## Table of densities of states near the Fermi level for crystals of three elements

The workflow computed densities of states near the Fermi level for 10 crystals of three elements. It used v2-sregTM as the method and VASP 6.6.1 as the program. The results are collected in the following table. The structures used here come from a prior relaxation with r2SCAN. The mean atomic mass is fixed by the composition. The calculations play no part in it.

| crystal | DOS within 0.2 eV of the Fermi level (states/eV per atom) | mean atomic mass (u) |
|---|---|---|
| InW6Sn (Pm-3) | 0.5 | 167 |
| Pt4GeTe5 (R-3m) | 0.5 | 149 |
| Hf2TlC (P6_3/mmc) | 0.2 | 143 |
| Hf4BN3 (Pm-3m) | 0.3 | 96 |
| V6InSn (Pm-3) | 1.7 | 67 |
| Ti6InSn (Pm-3) | 1.5 | 65 |
| Zr4BN3 (Pm-3m) | 0.3 | 52 |
| BaAgF6 (R-3m) | 0.7 | 45 |
| MgSc2N (P6_3/mmc) | 1.0 | 32 |
| Ti4BN3 (Pm-3m) | 0.4 | 31 |

The density of states near the Fermi level is highest for V6InSn (1.7 states/eV per atom) and lowest for Hf2TlC (0.2 states/eV per atom). The density of states near the Fermi level does not follow the mean atomic mass in any clear way here. Averaged over the 3 crystals that contain indium, the density of states near the Fermi level is 1.2 states/eV per atom. Averaged over the others, it is 0.5 states/eV per atom.